**Crystals of space group P-43m that contain antimony: calculated transverse speed of sound, lattice parameter a and linear thermal expansion coefficient at 300 K**

For this numerical experiment the transverse speed of sound, lattice parameter a and linear thermal expansion coefficient at 300 K of 17 crystals of space group P-43m that contain antimony were calculated with PET-OMAD-S, using UPET, and the results are collected in the following table.

\begin{tabular}{lrrr}
\hline
crystal & transverse speed of sound (km/s) & a (Å) & linear thermal expansion at 300 K (×10⁻⁶/K) \\
\hline
Mg4Ag4Bi3Sb & 1.399 & 6.5928 & 19 \\
Mg4Ag3AuSb4 & 1.555 & 6.4683 & 18 \\
Mg4Ag3PdSb4 & 1.800 & 6.4153 & 18 \\
Mg4NiAg3Sb4 & 1.997 & 6.3555 & 18 \\
Al3InSb4 & 2.378 & 6.2379 & 8 \\
Sc4NiPd3Sb4 & 2.612 & 6.2331 & 10 \\
In3BSb4 & 1.961 & 6.1848 & 7 \\
Al3GaSb4 & 2.503 & 6.1442 & 4 \\
Ta3NbRu4Sb4 & 2.314 & 6.1235 & 5 \\
AlGa3Sb4 & 2.271 & 6.1216 & 6 \\
Al4Sb3As & 2.711 & 6.0350 & 4 \\
Nb3VFe4Sb4 & 2.755 & 5.8529 & 8 \\
Al4SbAs3 & 2.972 & 5.7996 & 3 \\
Ga4SbAs3 & 2.576 & 5.7780 & 7 \\
NbV3Fe4Sb4 & 2.299 & 5.7733 & 7 \\
Al4SbP3 & 3.503 & 5.6364 & 3 \\
In4SbN3 & 2.157 & 5.3772 & 5 \\
\hline
\end{tabular}

At the upper end of the transverse speed of sound values stands Al4SbP3 with 3.503 km/s, and at the lower end stands Mg4Ag4Bi3Sb with 1.399 km/s. A general tendency emerges from the data, in that a lower transverse speed of sound is usually found in crystals with a larger linear thermal expansion coefficient at 300 K.

One pair that departs from this trend is Sc4NiPd3Sb4 and In4SbN3. Although the linear thermal expansion coefficient at 300 K of Sc4NiPd3Sb4 is larger (10 ×10⁻⁶/K compared with 5 ×10⁻⁶/K), its transverse speed of sound of 2.612 km/s is higher than the 2.157 km/s found for In4SbN3. The same kind of deviation also occurs for Nb3VFe4Sb4 relative to Ta3NbRu4Sb4, where a larger linear thermal expansion coefficient at 300 K (8 ×10⁻⁶/K versus 5 ×10⁻⁶/K) is accompanied by a transverse speed of sound that is higher (2.755 km/s versus 2.314 km/s). The 4 crystals that contain magnesium have a mean transverse speed of sound of 1.688 km/s, while the remaining crystals average 2.539 km/s.